**Table of distance to the site's neighbours and change in volume per atom for point defects in crystals that contain silicon**

This table covers 12 point defects in crystals that contain silicon. Their distance to the site's neighbours and change in volume per atom were obtained from calculations with PBE in SIESTA 5.4.2.

```
crystal,crystal structure,defect,mean distance to neighbours (Å),change in volume (%)
SiSn3O8,R-3,"Sb-doped, cell of 24 atoms",2.1748,1.67
Si4Ge3Sn3,R3m,25% P,2.5464,1.26
SiO2,C2,25% Al,1.7674,10.57
SiSn,I-4m2,6.67% B,2.1550,-2.89
Si,diamond,"B-doped, cell of 32 atoms",2.0917,-2.92
Si3Ge4Sn,Amm2,"6.25% Bi, −2.4% biaxial strain in the (010) plane",2.7311,2.29
SnGeSiC,P3m1,25% N,1.8520,1.00
Pt2SiGe,Pm,12.5% Al,2.7110,0.09
WSiC2,P6_3mc,25% Bi,2.5372,10.31
PdRuSi2,Pmn2_1,25% Zn,2.5975,1.61
PdPt3Si4,Pm,"16.7% Ni, +1% biaxial strain in the (010) plane",2.6185,-1.90
Si3Sn,P-4m2,"Ga-doped, cell of 32 atoms",2.4385,-1.49
```

In these crystals, the distance to the site's neighbours and the change in volume per atom do not appear to be related in any clear way. Of all entries, the largest distance to the site's neighbours belongs to Si3Ge4Sn with 6.25% Bi (2.7311 Å) and the smallest distance to the site's neighbours to SiO2 with 25% Al (1.7674 Å).